Here we look at 6 films that contain oxygen. The table shows their ionisation energy, electron affinity and band gap. We calculated these values with PBEsol, using Quantum ESPRESSO. All structures had been relaxed in advance. That relaxation used LDA, a different method.

```
crystal	crystal structure	film	ionisation energy (eV)	electron affinity (eV)	band gap (eV)
GeO2(0001)	P3_121	5.6 Å	7.98	5.8	2.176
Ta2O5(010)	Cmmm	19.3 Å	5.62	4.7	0.962
TiO2(110)	I4_1/amd	6.6 Å	6.47	4.2	2.242
CaZrO3(11-20)	P3m1	7.1 Å	4.53	1.1	3.428
SiO2(110)	C222_1	12.9 Å	6.83	4.4	2.383
HfSnO4(100)	Cmmm	13.4 Å	7.50	5.9	1.574
```

Which crystal has the largest electron affinity? The answer is HfSnO4(100), with 5.9 eV. The smallest electron affinity is found for CaZrO3(11-20), with 1.1 eV. Now compare the electron affinity with the band gap. Crystals with a larger electron affinity mostly have a smaller band gap. This is a tendency, not a strict rule. Be careful with this trend. For GeO2(0001), the electron affinity is 5.8 eV and the band gap is 2.176 eV. For Ta2O5(010), the electron affinity is 4.7 eV and the band gap is 0.962 eV. Here the larger electron affinity comes with a band gap that is larger.